**Volume per atom and Debye temperature of crystals of four elements**

11 crystals of four elements with their volume per atom and Debye temperature, calculated with PET-OMAD-S in UPET.

\begin{tabular}{lrrr}
\hline
crystal & structure & volume per atom (Å³) & elastic Debye temperature (K) \\
\hline
MgCdW2O6 & Pmn2\_1 & 10.8 & 457.02 \\
Sc2Ga2InN5 & C2/m & 10.8 & 618.63 \\
Sc3Ga2InN6 & C2/m & 10.8 & 602.17 \\
Ta2WCN2 & Pm & 11.2 & 503.31 \\
Mg4SiSn3N8 & R3m & 13.2 & 515.86 \\
AlB2AsP2 & I-4m2 & 14.9 & 616.53 \\
Ga4AsPN2 & P-42m & 15.9 & 462.44 \\
Ca4InAuN2 & Amm2 & 20.3 & 274.38 \\
In6SbAs2P3 & P-4m2 & 27.7 & 241.13 \\
MgPb4Te2Se3 & R3m & 28.7 & 185.97 \\
Cs2InAgBr6 & Fm-3m & 32.5 & 150.32 \\
\hline
\end{tabular}

Mean volume per atom: 13.7 Å³ for the 6 crystals that contain nitrogen, 22.9 Å³ for the rest. Volume per atom tends to fall as Debye temperature rises in this table. For AlB2AsP2 the Debye temperature is higher than for MgCdW2O6 (616.53 K, 457.02 K), but the volume per atom is larger (14.9 Å³, 10.8 Å³).